Crystals of space group I4/mmm and their effective electron mass, band gap and effective hole mass

We calculated the effective electron mass, band gap and effective hole mass of 9 crystals of space group I4/mmm with mBJ, using VASP, and collected the results in the table. All structures had first been relaxed with a separate method, PBEsol.

| crystal | electron mass (mₑ) | band gap (eV) | hole mass (mₑ) |
|---|---|---|---|
| Na3Ca2Cl7 | 1.024 | 6.44 | 6.872 |
| Na5Li3F8 | 0.722 | 11.05 | 4.292 |
| K3Ca2Cl7 | 1.021 | 6.71 | 3.711 |
| CaC2 | 0.492 | 2.59 | 2.683 |
| Mg2ZnO3 | 0.388 | 4.25 | 0.996 |
| Sc2SeO2 | 8.001 | 2.01 | 0.555 |
| YSc2GaN4 | 0.434 | 1.48 | 0.494 |
| YSc2AlN4 | 0.386 | 1.31 | 0.452 |
| Sc2GaN3 | 0.389 | 1.45 | 0.418 |

Among these crystals, Sc2GaN3 has the smallest effective hole mass (0.418 mₑ) and Na3Ca2Cl7 the largest (6.872 mₑ). In most cases a crystal with a larger band gap than another also has a larger effective hole mass. One pair that goes against it is Na5Li3F8 (band gap 11.05 eV, effective hole mass 4.292 mₑ) and Na3Ca2Cl7 (band gap 6.44 eV, effective hole mass 6.872 mₑ). Na5Li3F8 has the larger band gap, yet its effective hole mass is smaller. The 4 crystals that contain scandium have a mean effective hole mass of 0.480 mₑ, the others one of 3.711 mₑ.